## Longitudinal speed of sound, lattice parameter a, elastic constant C11 and Poisson's ratio of crystals of space group Fm-3m

For 6 crystals of space group Fm-3m we calculated the longitudinal speed of sound, lattice parameter a, elastic constant C11 and Poisson's ratio with RPBE, using SIESTA. The results are collected in the table below.

```
crystal     longitudinal speed of sound (km/s)    a (Å)  C11 (GPa)  Poisson's ratio
Cs2LaAgCl6                                2.93  11.2582       29.5            0.367
Cs2LiLaCl6                                3.10  11.0276       26.9            0.307
Cs2NaLaCl6                                3.18  11.3192       32.8            0.294
HfNbCl6                                   5.08   9.8927      128.5            0.289
TiNbCl6                                   5.72   9.7219      113.1            0.278
Ba2TaAlO6                                 6.15   8.0931      228.8            0.240
```

The highest elastic constant C11 in the table belongs to Ba2TaAlO6, and the lowest elastic constant C11 belongs to Cs2LiLaCl6. In most rows, a higher Poisson's ratio is paired with a lower elastic constant C11. Treat this as a tendency, not a rule. When Cs2LaAgCl6 and Cs2LiLaCl6 are compared, the tendency is reversed: Cs2LaAgCl6 has the higher Poisson's ratio, 0.367 against 0.307, yet its elastic constant C11 is higher, 29.5 GPa against 26.9 GPa.

The calculations cover structures regardless of whether they can be made. Some of these crystals exist only on paper.